Transverse speed of sound, mean nearest-neighbour distance and Young's modulus of crystals that contain platinum

We calculated the transverse speed of sound, mean nearest-neighbour distance and Young's modulus of 6 crystals that contain platinum at the PBE level with CP2K. The values are listed in the table below.

<table>
<tr><th>crystal</th><th>transverse speed of sound (km/s)</th><th>mean nearest-neighbour distance (Å)</th><th>Young's modulus (GPa)</th></tr>
<tr><td>AlPt3 (Cu3Au type)</td><td>2.4</td><td>2.77</td><td>263.70</td></tr>
<tr><td>ScPtSb (half-Heusler)</td><td>2.4</td><td>2.77</td><td>139.37</td></tr>
<tr><td>PdPt3 (Cu3Au type)</td><td>1.9</td><td>2.80</td><td>178.79</td></tr>
<tr><td>PtSn2 (fluorite)</td><td>1.6</td><td>2.85</td><td>68.36</td></tr>
<tr><td>YPtSb (half-Heusler)</td><td>2.3</td><td>2.87</td><td>125.46</td></tr>
<tr><td>LuPtBi (half-Heusler)</td><td>1.8</td><td>2.90</td><td>106.84</td></tr>
</table>

Crystals with a higher Young's modulus generally have a smaller mean nearest-neighbour distance, although the trend is not without exceptions. A comparison of PdPt3 and ScPtSb runs against this tendency. PdPt3 has the higher Young's modulus of the two (178.79 GPa against 139.37 GPa), while its mean nearest-neighbour distance (2.80 Å) is larger than that of ScPtSb (2.77 Å).